### The ionisation energy, mean nearest-neighbour distance and band gap of films with (11-20) faces, as calculated

The table below gives the ionisation energy, mean nearest-neighbour distance and band gap of 13 films with (11-20) faces, as calculated with r2SCAN in VASP.

<table>
<tr><th>crystal</th><th>crystal structure</th><th>film</th><th>ionisation energy (eV)</th><th>mean nearest-neighbour distance (Å)</th><th>band gap (eV)</th></tr>
<tr><td>ZnHgSe2(11-20)</td><td>R3m</td><td>10.4 Å</td><td>5.72</td><td>2.48</td><td>1.2</td></tr>
<tr><td>ScAlN2(11-20)</td><td>P3m1</td><td>10.0 Å</td><td>4.36</td><td>1.90</td><td>2.6</td></tr>
<tr><td>Ga2AsP(11-20)</td><td>R3m</td><td>3.9 Å</td><td>5.65</td><td>2.32</td><td>2.0</td></tr>
<tr><td>TiSi3C4(11-20)</td><td>P3m1</td><td>6.3 Å</td><td>5.04</td><td>1.83</td><td>1.3</td></tr>
<tr><td>Al2SbP(11-20)</td><td>R3m</td><td>16.6 Å</td><td>4.96</td><td>2.43</td><td>0.8</td></tr>
<tr><td>Al2InPN2(11-20)</td><td>P3m1</td><td>5.2 Å</td><td>5.24</td><td>1.96</td><td>0.8</td></tr>
<tr><td>ScInO3(11-20)</td><td>P3m1</td><td>11.8 Å</td><td>5.35</td><td>2.08</td><td>2.6</td></tr>
<tr><td>InN(11-20)</td><td>wurtzite</td><td>3.6 Å</td><td>5.57</td><td>2.06</td><td>1.3</td></tr>
<tr><td>CdSiSbN(11-20)</td><td>P3m1</td><td>5.9 Å</td><td>5.05</td><td>2.02</td><td>1.0</td></tr>
<tr><td>Ga2In3As5(11-20)</td><td>R3m</td><td>8.4 Å</td><td>5.18</td><td>2.51</td><td>1.3</td></tr>
<tr><td>Ca3SeS2(11-20)</td><td>P-6m2</td><td>10.0 Å</td><td>4.60</td><td>2.76</td><td>2.5</td></tr>
<tr><td>Ge2SnTe2Se(11-20)</td><td>P3m1</td><td>8.4 Å</td><td>4.99</td><td>2.72</td><td>0.9</td></tr>
<tr><td>CdS(11-20)</td><td>wurtzite</td><td>6.2 Å</td><td>6.31</td><td>2.49</td><td>2.4</td></tr>
</table>

In this table, the band gap does not follow the ionisation energy in any clear way. Similar values of ionisation energy, 5.72 eV for ZnHgSe2(11-20) and 5.65 eV for Ga2AsP(11-20), go here with clearly different band gaps: 1.2 eV and 2.0 eV.